Crystals that contain bismuth: calculated maximum zone-centre phonon frequency without LO shift, formation energy and density

For 15 crystals that contain bismuth, we calculated the maximum zone-centre phonon frequency without LO shift, formation energy and density with SevenNet-l3i5, using SevenNet 0.13.0, and the results are collected in the table below. Unlike the other columns, the mean atomic mass comes from the formula rather than from the calculations. Whether all of these crystals can be made is not something these calculations reveal, and some of them have so far existed only on paper.

| crystal | structure | mean atomic mass (u) | max. phonon at Γ, no LO shift (cm⁻¹) | formation energy (eV/atom) | density (g/cm³) |
|---|---|---|---|---|---|
| HfCoBi | half-Heusler | 148.8 | 160.62 | 0.593 | 11.372 |
| Bi2I2NCl | P-4m2 | 120.2 | 282.40 | 0.322 | 6.910 |
| In2BiN | P4/nmm | 113.2 | 328.77 | 0.306 | 8.268 |
| AuBi8Sb | C222 | 199.1 | 90.63 | 0.063 | 10.266 |
| Ni3Bi4 | C2/m | 144.6 | 152.32 | -0.008 | 11.347 |
| InNi2Bi | Pmn2_1 | 110.3 | 199.00 | -0.025 | 10.327 |
| BaReBi2 | I-4m2 | 185.4 | 154.90 | -0.050 | 9.756 |
| BaCaMn2Bi4 | P4mm | 140.4 | 128.16 | -0.295 | 7.768 |
| TaPb2BiO6 | I4/m | 90.0 | 727.48 | -1.719 | 9.710 |
| SrTiBi2O6 | R32 | 64.9 | 696.82 | -1.898 | 6.520 |
| LuGa2BiO6 | P-3m1 | 61.9 | 661.60 | -2.107 | 7.922 |
| Na2Ca6BiSbO12 | R-3 | 36.8 | 622.78 | -2.260 | 4.382 |
| LuScBi2O6 | P3m1 | 73.4 | 514.83 | -2.262 | 8.755 |
| ScBiO3 | R32 | 60.4 | 536.19 | -2.295 | 6.989 |
| LaAl2BiO6 | I-42m | 49.8 | 716.79 | -2.681 | 7.476 |

The values of the maximum zone-centre phonon frequency without LO shift span from 90.63 cm⁻¹, found for AuBi8Sb, to 727.48 cm⁻¹, found for TaPb2BiO6. As a rule, though not without exceptions, a higher mean atomic mass goes along with a lower maximum zone-centre phonon frequency without LO shift in this set. An exception is TaPb2BiO6: its mean atomic mass is higher than that of Na2Ca6BiSbO12 (90.0 u against 36.8 u), yet its maximum zone-centre phonon frequency without LO shift is higher (727.48 cm⁻¹ against 622.78 cm⁻¹).